Exercise: comparing effective electron mass, formation energy and volume per atom across crystals of space group Pnma

For this exercise, 16 crystals of space group Pnma were calculated with rev-vdW-DF2 in VASP, and the table gives their effective electron mass, formation energy and volume per atom.

| crystal | electron mass (mₑ) | formation energy (eV/atom) | volume per atom (Å³) |
|---|---|---|---|
| As2Se3 | 0.28 | -0.103 | 24.3 |
| HgSe | 0.25 | -0.103 | 27.2 |
| P2S3 | 0.34 | -0.147 | 20.0 |
| Sb2S3 | 0.43 | -0.395 | 24.2 |
| GeS | 0.27 | -0.398 | 20.8 |
| SnSe | 0.15 | -0.473 | 27.4 |
| In2SeS | 0.09 | -0.537 | 28.5 |
| SbSI | 0.32 | -0.552 | 29.7 |
| BiSeCl | 0.35 | -0.731 | 28.0 |
| BiSCl | 0.76 | -0.804 | 25.7 |
| SnICl | 0.45 | -1.016 | 31.1 |
| SnBr2 | 0.53 | -1.030 | 30.5 |
| Y2Se3 | 0.42 | -1.954 | 24.2 |
| MoO3 | 0.93 | -2.082 | 12.8 |
| MgGeO2 | 0.59 | -2.091 | 13.7 |
| MgGeO3 | 0.38 | -2.261 | 9.4 |

If we order the crystals by effective electron mass, the formation energy mostly falls along the list. Not every pair follows this. Although BiSCl has a larger effective electron mass than MgGeO3 (0.76 mₑ against 0.38 mₑ), its formation energy is higher (-0.804 eV/atom against -2.261 eV/atom). The trend also fails for As2Se3 and In2SeS: As2Se3 has the larger effective electron mass of the two (0.28 mₑ against 0.09 mₑ), but its formation energy is higher, -0.103 eV/atom compared with -0.537 eV/atom for In2SeS. The 3 crystals that contain oxygen have a mean formation energy of -2.145 eV/atom. The others have a mean of -0.634 eV/atom.